Calculations with PBE in FLEUR MaX-R8.1 have given us the minimum direct gaps of 8 crystals that contain gallium, which are set out in the table below. The geometries entering these calculations come from an earlier relaxation with PBEsol. Unlike the other columns, the mean atomic mass was not calculated but taken from the formula of each crystal.

```
crystal          minimum direct gap (eV)  mean atomic mass (u)
AlGaO3 (R32)                       4.237                  28.9
GaAlN2 (Pmn2_1)                    2.952                  31.2
ScGaN2 (P-4m2)                     2.817                  35.7
AlGaInP3 (Imm2)                    1.517                  50.7
LuGaO3 (P3m1)                      1.168                  58.5
Ga2BP3 (P3m1)                      0.906                  40.5
GaBSbAs (R3m)                      0.843                  69.3
Ga3Sb2P (Imm2)                     0.184                  80.6
```

Among these crystals, AlGaO3 has the largest minimum direct gap, at 4.237 eV, while Ga3Sb2P has the smallest, at 0.184 eV. In most cases, the crystals whose minimum direct gap is larger are those whose mean atomic mass is lower. This tendency does not hold everywhere. AlGaInP3 has a larger minimum direct gap than Ga2BP3 (1.517 eV against 0.906 eV), yet its mean atomic mass of 50.7 u is higher than the 40.5 u of Ga2BP3.